The distance to the site's neighbours and change in volume per atom of 7 point defects in crystals that contain zinc are given in the table below. None of these values is measured: each was calculated with PBE+D3 in SIESTA.

```
crystal,crystal structure,defect,mean distance to neighbours (Å),change in volume (%)
ZnO,wurtzite,4.17% Al,1.82,-0.047
Ba2ZnN2,Immm,"10% C, −1% biaxial strain in the (100) plane",1.86,0.291
Zn2SeS,R3m,25% P,2.33,0.127
LiZnP,half-Heusler,6.25% Ga,2.52,0.795
ZnCd2SeS2,Imm2,10% In,2.59,1.493
Cu2ZnSnS4,I-4,12.5% Cl,2.60,3.105
ZnHgS2,P3m1,12.5% Sb,2.69,3.780
```

ZnHgS2 with 12.5% Sb comes out with the largest distance to the site's neighbours in the table, 2.69 Å, whilst ZnO with 4.17% Al has the smallest distance to the site's neighbours, 1.82 Å. On the whole, crystals with a larger distance to the site's neighbours also have a larger change in volume per atom, although the pattern is not perfect. One exception concerns Zn2SeS with 25% P and Ba2ZnN2 with 10% C. The distance to the site's neighbours is larger for Zn2SeS with 25% P (2.33 Å) than for Ba2ZnN2 with 10% C (1.86 Å), while the change in volume per atom of Zn2SeS with 25% P, at 0.127 %, is smaller than that of Ba2ZnN2 with 10% C, at 0.291 %. With nearly equal distance to the site's neighbours, 2.59 Å for ZnCd2SeS2 with 10% In and 2.60 Å for Cu2ZnSnS4 with 12.5% Cl, the two crystals still have a clearly different change in volume per atom, 1.493 % and 3.105 %. For the 4 crystals that contain sulfur, the average distance to the site's neighbours comes to 2.55 Å, against 2.07 Å for the remaining crystals.